## Mean nearest-neighbour distance and degree of spin polarisation near the Fermi level of crystals with the rock-salt structure

The table lists mean nearest-neighbour distance and degree of spin polarisation near the Fermi level for 12 crystals with the rock-salt structure. All values were calculated with r2SCAN in VASP.

```
crystal  mean nearest-neighbour distance (Å)  degree of spin polarisation (%)
GdN                                   2.4865                            100.0
FeO                                   2.1324                             99.9
DyAs                                  2.9136                             97.2
PrN                                   2.5257                             96.5
ErP                                   2.8022                             96.3
TbTe                                  3.1259                             88.6
NdTe                                  3.2170                             86.3
FeSe                                  2.6238                             82.4
GdP                                   2.8709                             75.3
CrN                                   2.0959                             72.8
VO                                    2.0853                             64.4
GdS                                   2.7937                             22.8
```

The mean nearest-neighbour distance and the degree of spin polarisation near the Fermi level show no clear relation in this table. ErP and GdS match closely in mean nearest-neighbour distance (2.8022 Å, 2.7937 Å). They part clearly in degree of spin polarisation near the Fermi level (96.3 %, 22.8 %). The largest mean nearest-neighbour distance belongs to NdTe, at 3.2170 Å. The smallest belongs to VO, at 2.0853 Å.